Below are 7 crystals of four elements with their density, Fermi velocity and density of states near the Fermi level, as calculated using the unnamed plane-wave code with r2SCAN+D3(BJ). Mean atomic masses were derived from the formulas, not obtained from the calculations.

\begin{tabular}{lrrrrr}
\hline
crystal & structure & mean atomic mass (u) & density (g/cm³) & mean Fermi velocity (×10⁵ m/s) & DOS within 0.2 eV of the Fermi level (states/eV per atom) \\
\hline
NbCuRhRu & P4mm & 90.1 & 10.676 & 4.51 & 0.38 \\
NbGaRhRu & P4mm & 91.7 & 10.525 & 4.09 & 0.63 \\
NbAlRhRu & P4mm & 81.0 & 9.370 & 4.38 & 0.59 \\
LiInAuSn & F-43m & 109.4 & 9.094 & 9.25 & 0.42 \\
TiNbAsC & P4/mmm & 56.9 & 6.735 & 5.67 & 0.53 \\
TiNbCN & P4/mmm & 41.7 & 6.706 & 7.41 & 0.37 \\
TiNbPC & P4/mmm & 45.9 & 5.833 & 6.26 & 0.48 \\
\hline
\end{tabular}

The highest Fermi velocity in the table belongs to LiInAuSn (9.25 ×10⁵ m/s), the lowest to NbGaRhRu (4.09 ×10⁵ m/s). As a general tendency, a higher density of states near the Fermi level goes with a lower Fermi velocity in this table. One exception: TiNbPC has the higher density of states near the Fermi level (0.48 states/eV per atom against 0.38 states/eV per atom for NbCuRhRu), yet its Fermi velocity (6.26 ×10⁵ m/s) is higher than that of NbCuRhRu (4.51 ×10⁵ m/s). Averaged over the 3 crystals that contain ruthenium, the Fermi velocity is 4.33 ×10⁵ m/s, against 7.15 ×10⁵ m/s for the rest.